### Elastic constant C44, minimum optical phonon frequency, elastic constant C12 and Young's modulus of crystals of space group I-4m2

For 19 crystals of space group I-4m2, elastic constant C44, minimum optical phonon frequency, elastic constant C12 and Young's modulus were calculated with PET-OMat-S, using UPET 0.3.1. The table gives the results.

| crystal | C44 (GPa) | min. optical phonon at Γ (cm⁻¹) | C12 (GPa) | Young's modulus (GPa) |
|---|---|---|---|---|
| ScAl2N3 | 87.5 | 215.42 | 54.9 | 200.8 |
| Si2GeC3 | 206.3 | 232.57 | 19.1 | 386.4 |
| CaFeCoBi2 | 20.3 | 55.93 | 51.8 | 46.5 |
| Si2PbC3 | 112.3 | 136.94 | 30.7 | 265.8 |
| ZrNiRuSi2 | 78.0 | 123.48 | 138.6 | 207.9 |
| AlSb2P3 | 3.8 | 21.29 | 27.3 | 30.2 |
| NbNiRuSi2 | 56.3 | 99.71 | 161.5 | 173.8 |
| Mn3SeS2 | 26.0 | 70.42 | 27.1 | 49.8 |
| Si2BiSbO8 | 60.9 | 93.78 | 29.4 | 159.0 |
| ErSbO4 | 35.3 | 130.07 | 53.4 | 133.5 |
| TiNiRuSi2 | 53.9 | 119.20 | 146.8 | 161.5 |
| Ga2InAs2P | 43.5 | 56.14 | 23.3 | 85.0 |
| ZrTaCoSi2 | 40.5 | 95.59 | 144.6 | 146.8 |
| AlB2AsP2 | 96.3 | 158.73 | 36.8 | 199.2 |
| Al5In2N7 | 128.3 | 84.04 | 49.6 | 235.9 |
| BaCoNiAs2 | 35.2 | 83.11 | 27.2 | 72.1 |
| TiSi4C5 | 66.3 | 145.34 | 29.1 | 246.9 |
| NiCu2Ag | 68.0 | 130.02 | 128.5 | 118.6 |
| HfNiRuSi2 | 79.1 | 102.11 | 153.8 | 212.8 |

No clear link between minimum optical phonon frequency and elastic constant C12 appears here.